Values of density and volume per atom in elemental crystals

Below are 8 elemental crystals with their density and volume per atom, each calculated with AM05 using ABINIT 10.8.3.

| crystal | density (g/cm³) | volume per atom (Å³) |
|---|---|---|
| Sb (R-3m) | 6.7 | 30.21 |
| Pb (hcp) | 11.5 | 29.95 |
| Sb (hcp) | 7.8 | 25.83 |
| Mg (P6_3/mmc) | 1.8 | 22.55 |
| Ge (Cmcm) | 6.6 | 18.25 |
| Nb (bcc) | 8.8 | 17.54 |
| Au (hcp) | 19.2 | 17.00 |
| Ti (hcp) | 4.7 | 16.77 |

Au shows the highest density in the table, at 19.2 g/cm³, while Mg shows the lowest density, at 1.8 g/cm³. The table reveals no clear link between the volume per atom and the density. The mean atomic mass divided by the volume per atom gives the density. The factor 1.6605 converts from u per Å³ to g/cm³.